**Density, lattice parameter a and formation energy of crystals of space group P-3m1 that contain tellurium: calculated values**

For 14 crystals of space group P-3m1 that contain tellurium I computed the density, lattice parameter a and formation energy with PBE in SIESTA. The table gives the results. I list the mean atomic mass for reference. It comes from the formula, not from the calculations.

| crystal | density (g/cm³) | a (Å) | mean atomic mass (u) | formation energy (eV/atom) |
|---|---|---|---|---|
| Hg6Te5Se | 9.488 | 4.28 | 160.04 | -0.170 |
| CdPb2Te3 | 7.524 | 4.56 | 151.60 | -0.383 |
| CdSn2Te3 | 6.346 | 4.51 | 122.10 | -0.298 |
| Ba2GeTe3 | 5.310 | 4.75 | 121.68 | -1.238 |
| Cd2TeSe | 6.821 | 4.19 | 107.85 | -0.385 |
| CdGe2Te3 | 6.239 | 4.34 | 106.74 | -0.153 |
| Sr2GeTe3 | 5.073 | 4.60 | 105.11 | -1.227 |
| Mn3CdTe4 | 6.390 | 4.20 | 98.45 | -0.175 |
| Y2SbTe2S | 5.726 | 4.00 | 97.81 | -1.097 |
| Y2NbTe2S | 6.317 | 3.93 | 93.00 | -1.024 |
| Y2AsTe2S | 5.727 | 3.97 | 90.00 | -0.984 |
| Nb4BPTe2 | 7.509 | 3.64 | 83.58 | -0.474 |
| Y2PTe2S | 5.491 | 3.95 | 82.67 | -0.901 |
| Mg6Te5Se | 4.565 | 4.20 | 71.90 | -0.901 |

Crystals with a higher mean atomic mass mostly have a larger lattice parameter a as well. This does not hold for Hg6Te5Se and Sr2GeTe3. With 160.04 u against 105.11 u, Hg6Te5Se has the higher mean atomic mass, yet its lattice parameter a is smaller: 4.28 Å against 4.60 Å. For the 3 crystals that contain germanium, the lattice parameter a averages 4.56 Å, while the others average 4.13 Å. Along CdGe2Te3 4.34 Å, CdSn2Te3 4.51 Å, CdPb2Te3 4.56 Å, one element goes down a group of the periodic table and the lattice parameter a goes up throughout. Ba2GeTe3 has the largest lattice parameter a in the table (4.75 Å), and Nb4BPTe2 has the smallest lattice parameter a (3.64 Å).